We calculate the formation energy, density and volume per atom of 10 crystals that contain manganese with PBEsol, using GPAW 26.7.0, and collect the results in the table below.

<table>
<tr><th>crystal</th><th>structure</th><th>formation energy (eV/atom)</th><th>density (g/cm³)</th><th>volume per atom (Å³)</th></tr>
<tr><td>CaMnAsF</td><td>P4/nmm</td><td>−1.8449</td><td>4.81</td><td>16.3</td></tr>
<tr><td>Cs2MnTlCl6</td><td>Fm-3m</td><td>−1.4782</td><td>4.16</td><td>29.4</td></tr>
<tr><td>VMnP2</td><td>Pmn2_1</td><td>−0.7678</td><td>5.75</td><td>12.1</td></tr>
<tr><td>Mn2B</td><td>I4/mcm</td><td>−0.4802</td><td>7.80</td><td>8.6</td></tr>
<tr><td>MnAg2SnS4</td><td>I-42m</td><td>−0.3029</td><td>4.76</td><td>22.6</td></tr>
<tr><td>MnFe2Co2Ni7</td><td>P-4m2</td><td>−0.0562</td><td>8.98</td><td>10.7</td></tr>
<tr><td>MnSb</td><td>NiAs type</td><td>0.0135</td><td>7.87</td><td>18.6</td></tr>
<tr><td>MnCoNi</td><td>I4mm</td><td>0.0730</td><td>8.94</td><td>10.7</td></tr>
<tr><td>NbMn</td><td>Cmmm</td><td>0.0784</td><td>8.75</td><td>14.0</td></tr>
<tr><td>MnCo2Pd</td><td>P2_1/m</td><td>0.1214</td><td>10.07</td><td>11.5</td></tr>
</table>

The density and the formation energy tend to move together: where the density is higher, the formation energy is usually higher too. VMnP2 departs from this tendency. Its density is higher than that of MnAg2SnS4 (5.75 g/cm³ against 4.76 g/cm³), but its formation energy is lower (−0.7678 eV/atom against −0.3029 eV/atom). MnFe2Co2Ni7 and NbMn also depart from the tendency. MnFe2Co2Ni7 has the higher density of the two, at 8.98 g/cm³ against 8.75 g/cm³, yet its formation energy of −0.0562 eV/atom is lower than the 0.0784 eV/atom of NbMn. The largest value of the density belongs to MnCo2Pd (10.07 g/cm³) and the smallest to Cs2MnTlCl6 (4.16 g/cm³). Close values of the density (4.81 g/cm³ for CaMnAsF, 4.76 g/cm³ for MnAg2SnS4) do not bring close values of the formation energy, which are −1.8449 eV/atom and −0.3029 eV/atom.